### Calculated minimum direct gap and elastic constant C44 for crystals of space group R-3m

This page collects calculated values of minimum direct gap and elastic constant C44 for 12 crystals of space group R-3m. All calculations were carried out in CP2K with optB88-vdW.

| crystal | minimum direct gap (eV) | C44 (GPa) |
|---|---|---|
| LaAgO2 | 3.254 | 7.6 |
| ScAgO2 | 3.009 | 8.2 |
| SiC | 2.174 | 127.6 |
| LaTlSe2 | 2.052 | 24.6 |
| AgBiO2 | 2.044 | 12.6 |
| CsLaTe2 | 1.985 | 19.2 |
| KLaTe2 | 1.977 | 19.5 |
| LaTlTe2 | 1.625 | 24.1 |
| GaAgO2 | 1.602 | 14.0 |
| Sc2Te2Se | 1.039 | 11.8 |
| InAgO2 | 0.878 | 2.9 |
| Bi2Te2Se | 0.198 | 17.8 |

Of all entries, SiC shows the highest elastic constant C44 (127.6 GPa). At the other end stands InAgO2, with 2.9 GPa. Within this table, knowing the elastic constant C44 of a crystal gives little indication of its minimum direct gap.